### Crystals that contain cadmium: formation energy, volume per atom and band gap

The formation energy, volume per atom and band gap shown here for 14 crystals that contain cadmium are calculated values. The unnamed code was used, with r2SCAN as the method. The mean atomic mass is not a calculated result but follows from the formula.

```
crystal	structure	formation energy (eV/atom)	mean atomic mass (u)	volume per atom (Å³)	band gap (eV)
MgCd3Ge2	Pn-3m	-0.0219	84.5	22.7	0.0
MgCdGe	half-Heusler	-0.1445	69.8	22.0	0.0
Mg3CdGe2	Pn-3m	-0.2434	55.1	21.8	0.0
Sr2MgCd3Bi2Sb2	Cm	-0.6429	119.8	31.5	0.4
CdHgO2	P4/nmm	-0.7402	86.2	13.7	0.0
Sr2Mg3CdBi2Sb2	Cm	-0.7809	102.2	31.3	1.0
CdCoO2	P4/nmm	-1.0256	50.8	11.4	0.0
CdBiO3	R3	-1.1504	73.9	14.4	1.2
ZnCd5O6	P31m	-1.2475	60.3	15.4	0.2
ZnCd2O3	Cmc2_1	-1.3298	56.4	14.6	0.3
CdSbO3	R3	-1.3443	56.4	13.5	1.6
Zn2CdO3	Cmc2_1	-1.4824	48.5	13.1	0.7
CdSO4	Cmcm	-1.5341	34.7	12.2	4.0
MgCdO2	P4/nmm	-2.0180	42.2	11.4	1.3
```

Among the listed crystals, the formation energy is highest for MgCd3Ge2, at -0.0219 eV/atom, and lowest for MgCdO2, at -2.0180 eV/atom. A tendency can be seen for the formation energy to be lower in crystals whose band gap is larger. This does not hold for every pair. Sr2MgCd3Bi2Sb2 has a larger band gap than CdCoO2 (0.4 eV against 0.0 eV), but a higher formation energy (-0.6429 eV/atom against -1.0256 eV/atom). The 3 crystals that contain germanium have a mean formation energy of -0.1366 eV/atom, the others one of -1.2087 eV/atom.